Calculated values of minimum direct gaps for crystals that contain selenium

Calculations with LDA in GPAW 26.7.0 gave the minimum direct gaps of 13 crystals that contain selenium, which are listed in the table. All structures were taken from prior relaxations with PBE+D3(BJ). The mean atomic masses were derived from the formulas alone.

| crystal | mean atomic mass (u) | minimum direct gap (eV) |
|---|---|---|
| In6Se5S (Cm) | 92.99 | 0.20 |
| TeSe5 (C2) | 87.08 | 0.28 |
| ZnSe (P6_222) | 72.18 | 0.54 |
| Sn2SeS3 (Pmc2_1) | 68.76 | 0.66 |
| AlGa2InSe4 (P3m1) | 74.64 | 0.67 |
| W2TeSe3 (Pmn2_1) | 122.03 | 0.85 |
| Zr4SeS7 (P3m1) | 55.69 | 0.91 |
| Sn3Se2S4 (Cm) | 71.37 | 0.94 |
| Mo4Se5S3 (Pm) | 72.90 | 1.10 |
| ZrHfSe2S2 (P3m1) | 81.96 | 1.11 |
| HfSnSe2S2 (P3m1) | 86.54 | 1.19 |
| Sb4Se3SI4 (Pm) | 105.30 | 1.29 |
| BiSeCl (Pnma) | 107.80 | 1.57 |

In this set, the minimum direct gap did not follow the mean atomic mass in any clear way.